### Films with (100) faces and their work function, density of states near the Fermi level and mean nearest-neighbour distance

The table lists the work function, density of states near the Fermi level and mean nearest-neighbour distance of 8 films with (100) faces. All values were calculated with PBEsol in SIESTA.

```
crystal          crystal structure                    film  work function (eV)  DOS within 0.2 eV of the Fermi level (states/eV per atom)  mean nearest-neighbour distance (Å)
Zr2Pd(100)                  I4/mmm                   8.3 Å                3.08                                                        1.0                                2.797
SrRu2As2(100)               I4/mmm                   4.2 Å                4.14                                                        1.0                                2.543
Fe2Co(100)                    Fmmm                   7.0 Å                3.63                                                        1.0                                2.361
NiCu2Ag(100)                 I-4m2                   5.5 Å                4.59                                                        0.7                                2.531
KMg3Hg2Bi3(100)                  –  7 Å, Hg at the surface                3.97                                                        0.7                                3.045
Ta2Al3In3(100)                   –  8 Å, In at the surface                4.17                                                        0.6                                2.757
WO2(100)                    rutile                   5.0 Å                6.04                                                        0.5                                1.940
NiGe(100)                     Pnma                  10.6 Å                4.56                                                        0.4                                2.358
```

Crystals with a higher density of states near the Fermi level mostly have a smaller work function. The tendency does not hold for NiCu2Ag(100) and Ta2Al3In3(100). The density of states near the Fermi level of NiCu2Ag(100) is 0.7 states/eV per atom, that of Ta2Al3In3(100) is 0.6 states/eV per atom. The work function of NiCu2Ag(100) is 4.59 eV, that of Ta2Al3In3(100) is 4.17 eV, so it is larger for NiCu2Ag(100).